Computed values for films with (10-10) faces: minimum direct gap, ionisation energy and surface energy

Below, the minimum direct gap, ionisation energy and surface energy of 15 films with (10-10) faces are shown. These values were obtained from PBEsol calculations in GPAW 26.7.0.

```
crystal             crystal structure    film  minimum direct gap (eV)  ionisation energy (eV)  surface energy (J/m²)
Ca2PbF6(10-10)                  P-3m1  10.3 Å                      4.6                    6.67                   0.59
ZnS(10-10)                   wurtzite   6.6 Å                      2.4                    5.97                   0.47
MgTe(10-10)                    P6_3mc   7.9 Å                      2.1                    5.74                   0.36
CdTe(10-10)                  wurtzite   4.0 Å                      1.8                    5.33                   0.23
CdPbS2(10-10)                    R-3m   4.6 Å                      1.6                    5.22                   0.39
CuI(10-10)                   wurtzite   7.3 Å                      1.6                    4.65                   0.16
MgZnSe2(10-10)                 P6_3mc   7.1 Å                      1.6                    5.91                   0.50
GaAs(10-10)                  wurtzite   6.9 Å                      1.1                    5.01                   0.57
HgTe(10-10)                  wurtzite   4.0 Å                      1.0                    5.04                   0.15
HgSe(10-10)                    P3_121  13.5 Å                      1.0                    5.64                   0.35
Al2Ga3InSb6(10-10)               P31m  19.7 Å                      0.6                    4.62                   0.52
InSb(10-10)                  wurtzite  12.0 Å                      0.6                    4.56                   0.39
Li3P(10-10)                  P6_3/mmc   7.3 Å                      0.5                    3.75                   1.39
HgS(10-10)                     P6_3mc   7.2 Å                      0.3                    5.03                   0.33
InN(10-10)                   wurtzite  12.3 Å                      0.2                    5.20                   1.37
```

- When the crystals are compared, a larger minimum direct gap is usually matched by a higher ionisation energy.
- One exception is CuI(10-10) compared with InN(10-10): CuI(10-10) has the larger minimum direct gap of the two (1.6 eV against 0.2 eV), yet its ionisation energy is lower (4.65 eV against 5.20 eV).
- At the top of the range in minimum direct gap stands Ca2PbF6(10-10), with 4.6 eV. At the bottom stands InN(10-10), with 0.2 eV.
- The crystals that contain indium number 3. A mean minimum direct gap of 0.5 eV is found for them, against 1.6 eV for the rest.